Crystals of space group Cmmm: mean nearest-neighbour distance, density and maximum zone-centre phonon frequency without LO shift

For 6 crystals of space group Cmmm, the mean nearest-neighbour distance, density and maximum zone-centre phonon frequency without LO shift below were calculated with EAM in LAMMPS 22 Jul 2025.

| crystal | mean nearest-neighbour distance (Å) | density (g/cm³) | max. phonon at Γ, no LO shift (cm⁻¹) |
|---|---|---|---|
| TaAg | 2.81 | 13.3 | 166.9 |
| Fe2PdPt | 2.62 | 13.2 | 259.5 |
| ZrTa | 2.97 | 11.2 | 195.2 |
| FePd3 | 2.70 | 11.1 | 237.8 |
| Fe4Co5Pd | 2.45 | 8.9 | 318.4 |
| Al5Cu | 2.68 | 3.8 | 407.1 |

The mean nearest-neighbour distance is largest for ZrTa (2.97 Å) and smallest for Fe4Co5Pd (2.45 Å). Where the mean nearest-neighbour distance is larger, the maximum zone-centre phonon frequency without LO shift is mostly lower. One exception: ZrTa has a larger mean nearest-neighbour distance than TaAg (2.97 Å against 2.81 Å), while its maximum zone-centre phonon frequency without LO shift is higher (195.2 cm⁻¹ against 166.9 cm⁻¹).